We calculated the work function and maximum atomic spin moment of 11 films that contain nickel with BLYP, using SIESTA 5.4.2, and the results are given below. The geometries used here came from an earlier relaxation with PBEsol.

| crystal | crystal structure | film | work function (eV) | max. spin moment of an atom (μB) |
|---|---|---|---|---|
| MnFe3NiPt(110) | P4mm | 3.6 Å | 4.1 | 3.72 |
| MnCoNiPd(110) | Pmm2 | 4.2 Å | 4.2 | 3.72 |
| Mn2CoNi(110) | P4/mmm | 8.1 Å | 4.1 | 3.46 |
| FeNiPd(010) | Imm2 | 3.5 Å | 4.1 | 3.13 |
| FeNi2Pt(110) | Imma | 4.2 Å | 4.7 | 3.04 |
| FeCoNi(100) | I4mm | 3.7 Å | 3.7 | 2.93 |
| Fe2CoNi(110) | P4/mmm | 4.1 Å | 4.2 | 2.87 |
| CoNiPt2(110) | Pmmm | 4.3 Å | 4.8 | 1.96 |
| NiCu2Pt(010) | Cm | 4.0 Å | 4.2 | 0.70 |
| NiMoSi(110) | half-Heusler | 7.8 Å | 4.1 | 0.58 |
| NiCu(11-20) | R-3m | 4.9 Å | 4.0 | 0.48 |

The values showed no evident connection between work function and maximum atomic spin moment. Taken as a group, the 3 crystals that contain manganese averaged 3.63 μB in maximum atomic spin moment, the remaining ones 1.96 μB.